So what we're looking at is maximum zone-centre phonon frequency without LO shift, effective electron mass, effective hole mass and minimum optical phonon frequency for 11 crystals that contain oxygen, all calculated with HSE06 in the unnamed code.

\begin{tabular}{lrrrr}
\hline
crystal & max. phonon at Γ, no LO shift (cm⁻¹) & electron mass (mₑ) & hole mass (mₑ) & min. optical phonon at Γ (cm⁻¹) \\
\hline
BaSr3O4 (Pm-3m) & 302.97 & 0.504 & 0.84 & 91 \\
LaCuO2 (R-3m) & 643.13 & 0.690 & 3.02 & 116 \\
YScCO (P6\_3mc) & 657.03 & 0.761 & 1.10 & 82 \\
YGaCO (P6\_3mc) & 668.83 & 0.582 & 0.46 & 89 \\
BiFeO3 (R3c) & 674.71 & 2.060 & 1.73 & 76 \\
SiPb2O4 (I4/mmm) & 717.57 & 0.325 & 0.74 & -102 \\
ScGaO3 (R-3c) & 717.59 & 1.359 & 1.11 & -248 \\
SrMoTeO6 (P312) & 727.36 & 1.908 & 1.50 & -256 \\
Y2TaN3O (Immm) & 776.39 & 0.257 & 0.30 & -237 \\
Nb2O5 (C2/m) & 842.73 & 0.657 & 1.86 & 130 \\
TiGeN2O (Cc) & 914.61 & 1.969 & 1.86 & 136 \\
\hline
\end{tabular}

So effective hole mass and effective electron mass tend to rise together, and a larger effective hole mass generally means a larger effective electron mass. Against the trend, LaCuO2 has a larger effective hole mass than BiFeO3, 3.02 mₑ against 1.73 mₑ, and an effective electron mass that is smaller, 0.690 mₑ against 2.060 mₑ. So how do we read the negative entries? They are imaginary frequencies written with a minus sign, and any imaginary frequency means the structure is unstable in this form.